The band gaps listed here for 8 crystals of space group P6_3/mmc are calculated values. We obtained them with r2SCAN in Quantum ESPRESSO 7.5. All crystal structures were first relaxed with PBE+D3(BJ), and the calculations were then done on those structures. Keep in mind that the mean atomic mass is fixed by the formula alone and is not a calculated result.

```
crystal  mean atomic mass (u)  band gap (eV)
WS2                      82.7          0.978
TaS2                     81.7          0.000
CuBr                     71.7          0.927
RuS2                     55.1          0.000
MoS2                     53.4          0.890
NbS2                     52.3          0.000
ZnO                      40.7          1.111
SiS2                     30.7          0.000
```

We see no clear connection between the band gap and the mean atomic mass of these crystals.